### Crystals of space group Fd-3m: band gaps

Below are band gaps of 14 crystals of space group Fd-3m. None of the values is measured. They were computed in SIESTA 5.4.2 with PBEsol. The structures were relaxed beforehand with PBE. Mean atomic mass comes from the chemical formula, not from the calculations.

```
crystal   band gap (eV)  mean atomic mass (u)
Ta2Pb2O7            1.6                  80.8
Ta2Sn2O7            1.5                  64.7
MgMnSe2             1.1                  59.3
In3O4               0.0                  58.4
Ta2Ge2O7            2.2                  56.3
SnO2                1.0                  50.2
Ge3N4               1.8                  39.1
Ga3O4               0.0                  39.0
Cu3O4               0.0                  36.4
GeO2                2.3                  34.9
Ni3O4               0.0                  34.3
CuO2                0.0                  31.8
SiO2                5.8                  20.0
CO2                 4.0                  14.7
```

Knowing the mean atomic mass of a crystal here says little about its band gap.